# Comparison of crystals of space group Fm-3m that contain selenium by density of states near the Fermi level and lattice parameter a

Below are the density of states near the Fermi level and lattice parameter a of 12 crystals of space group Fm-3m that contain selenium, obtained from PBEsol calculations in VASP.

| crystal | DOS within 0.2 eV of the Fermi level (states/eV per atom) | a (Å) |
|---|---|---|
| Sr2FeSeO6 | 0.100 | 7.79 |
| La2TiFeSe6 | 0.601 | 9.63 |
| La2ScFeSe6 | 0.569 | 9.70 |
| Sr2CrFeSe6 | 0.931 | 9.71 |
| La2TiCuSe6 | 0.334 | 9.71 |
| LaYTi2Se6 | 0.510 | 9.75 |
| Sr2NiMoSe6 | 0.813 | 9.76 |
| Sr2FeMoSe6 | 0.901 | 9.83 |
| Ba2NiWSe6 | 0.695 | 9.85 |
| Sr2FeWSe6 | 0.799 | 9.86 |
| ScPb2PSe6 | 0.577 | 9.91 |
| SrCaSn2Se6 | 0.486 | 10.46 |

No consistent trend links the density of states near the Fermi level to the lattice parameter a here. With a lattice parameter a of 9.71 Å, Sr2CrFeSe6 nearly matches LaYTi2Se6 at 9.75 Å, yet the density of states near the Fermi level differs markedly, 0.931 states/eV per atom against 0.510 states/eV per atom. No crystal in the table exceeds Sr2CrFeSe6 in density of states near the Fermi level, at 0.931 states/eV per atom, and none falls below Sr2FeSeO6, at 0.100 states/eV per atom.